# Computed maximum atomic spin moment and work function for a set of films that contain oxygen

For 9 films that contain oxygen, the maximum atomic spin moment and work function were calculated with PBEsol using VASP 6.6.1, and the results are given below.

| crystal | crystal structure | film | max. spin moment of an atom (μB) | work function (eV) |
|---|---|---|---|---|
| Ti3SO5(110) | – | 10 Å, S at the surface | 0.25 | 5.86 |
| Ti3SeO5(110) | – | 10 Å, Se at the surface | 0.29 | 5.50 |
| HfVO4(100) | P2_1 | 9.6 Å | 1.25 | 5.07 |
| CoPtO2(11-20) | R-3m | 5.6 Å | 1.61 | 4.92 |
| VO2(001) | Pnma | 12.6 Å | 1.12 | 4.55 |
| SrFeCuO3(010) | Amm2 | 5.9 Å | 3.00 | 3.79 |
| Ti9N2O7(10-11) | – | 7 Å, N at the surface | 0.13 | 3.79 |
| CeRuPO(100) | P4/nmm | 6.0 Å | 0.42 | 3.75 |
| Zr13Ti2O10(10-11) | – | 12 Å, Ti at the surface | 0.30 | 3.08 |

Of all entries, SrFeCuO3(010) has the largest maximum atomic spin moment, at 3.00 μB, and Ti9N2O7(10-11) the smallest, at 0.13 μB. The work function and the maximum atomic spin moment appear to be unrelated for the crystals listed here.